Mean nearest-neighbour distance, elastic constant C11 and minimum optical phonon frequency in crystals that contain hafnium

This table gives mean nearest-neighbour distance, elastic constant C11 and minimum optical phonon frequency for 11 crystals that contain hafnium, all values calculated with PET-OMAD-S in UPET.

```json
[
  {"crystal": "HfV5CN5", "structure": "P3m1", "mean nearest-neighbour distance (Å)": 2.0476, "C11 (GPa)": 475.90, "min. optical phonon at Γ (cm⁻¹)": 90.97},
  {"crystal": "HfSn5N8", "structure": "F-43m", "mean nearest-neighbour distance (Å)": 2.1129, "C11 (GPa)": 287.03, "min. optical phonon at Γ (cm⁻¹)": 104.81},
  {"crystal": "HfTiC2", "structure": "I4_1/amd", "mean nearest-neighbour distance (Å)": 2.1928, "C11 (GPa)": 527.15, "min. optical phonon at Γ (cm⁻¹)": 163.82},
  {"crystal": "HfMoCO", "structure": "P3m1", "mean nearest-neighbour distance (Å)": 2.2018, "C11 (GPa)": 406.43, "min. optical phonon at Γ (cm⁻¹)": 133.29},
  {"crystal": "HfTaNb2C4", "structure": "I-4m2", "mean nearest-neighbour distance (Å)": 2.2296, "C11 (GPa)": 578.69, "min. optical phonon at Γ (cm⁻¹)": 135.08},
  {"crystal": "Hf3CN2", "structure": "P6_322", "mean nearest-neighbour distance (Å)": 2.2701, "C11 (GPa)": 443.14, "min. optical phonon at Γ (cm⁻¹)": 120.17},
  {"crystal": "HfTiWC", "structure": "P-6m2", "mean nearest-neighbour distance (Å)": 2.3386, "C11 (GPa)": 144.71, "min. optical phonon at Γ (cm⁻¹)": 22.09},
  {"crystal": "LaHfN2", "structure": "R-3m", "mean nearest-neighbour distance (Å)": 2.3398, "C11 (GPa)": 282.67, "min. optical phonon at Γ (cm⁻¹)": 80.03},
  {"crystal": "HfAlAu", "structure": "half-Heusler", "mean nearest-neighbour distance (Å)": 2.6943, "C11 (GPa)": 206.72, "min. optical phonon at Γ (cm⁻¹)": 162.18},
  {"crystal": "HfGaPd2", "structure": "Heusler", "mean nearest-neighbour distance (Å)": 2.7453, "C11 (GPa)": 168.90, "min. optical phonon at Γ (cm⁻¹)": 87.12},
  {"crystal": "HfInAu2", "structure": "Heusler", "mean nearest-neighbour distance (Å)": 2.8967, "C11 (GPa)": 149.28, "min. optical phonon at Γ (cm⁻¹)": 85.52}
]
```

The elastic constant C11 ranges from 144.71 GPa for HfTiWC to 578.69 GPa for HfTaNb2C4. Crystals with a higher elastic constant C11 generally have a smaller mean nearest-neighbour distance.

HfTaNb2C4 departs from this: its elastic constant C11 is higher than that of HfSn5N8 (578.69 GPa against 287.03 GPa), yet its mean nearest-neighbour distance is larger (2.2296 Å against 2.1129 Å). The comparison of HfAlAu with HfTiWC also runs counter to the tendency. The elastic constant C11 of HfAlAu is higher (206.72 GPa against 144.71 GPa), while its mean nearest-neighbour distance (2.6943 Å) is larger than that of HfTiWC (2.3386 Å). Crystals that contain carbon, 6 in number, average an elastic constant C11 of 429.34 GPa, the others 218.92 GPa.